### Density of states near the Fermi level and net spin moment per atom, films with (001) faces

Below are density of states near the Fermi level and net spin moment per atom of 15 films with (001) faces. All values were calculated with PBEsol in GPAW.

| crystal | crystal structure | film | DOS within 0.2 eV of the Fermi level (states/eV per atom) | net moment per atom (μB) |
|---|---|---|---|---|
| FeCoRu(001) | – | 12 Å, Ru at the surface | 1.4 | 1.4 |
| FeTe2(001) | Pnnm | 9.6 Å | 0.6 | 0.3 |
| FeRu(001) | Fd-3m | 3.7 Å | 1.4 | 1.4 |
| MnP(001) | Pnma | 11.6 Å | 0.7 | 0.8 |
| CrFe2MoSi4(001) | – | 9 Å, Cr at the surface | 0.8 | 0.6 |
| CoNi2Cu(001) | – | 8 Å, Co at the surface | 1.4 | 0.7 |
| CoPt(001) | Pmma | 9.1 Å | 1.2 | 1.2 |
| Fe2CoO3(001) | – | 13 Å, Fe at the surface | 0.6 | 1.8 |
| Mn3Te2Se4(001) | – | 9 Å, Te at the surface | 0.7 | 1.0 |
| Co(001) | Fd-3m | 7.5 Å | 1.2 | 1.7 |
| MnS(001) | rock salt | 7.4 Å | 0.5 | 2.3 |
| TiCr2S4(001) | C2/m | 15.8 Å | 0.6 | 0.5 |
| CrSb2(001) | Pnnm | 7.8 Å | 0.7 | 1.1 |
| FeCo2Cu(001) | – | 8 Å, Cu at the surface | 0.8 | 1.5 |
| NiCu(001) | – | 8 Å, Cu at the surface | 1.2 | 0.1 |

Net spin moment per atom and density of states near the Fermi level are not clearly related here. The net spin moment per atom of MnS(001), 2.3 μB, is the largest in the table. That of NiCu(001), 0.1 μB, is the smallest.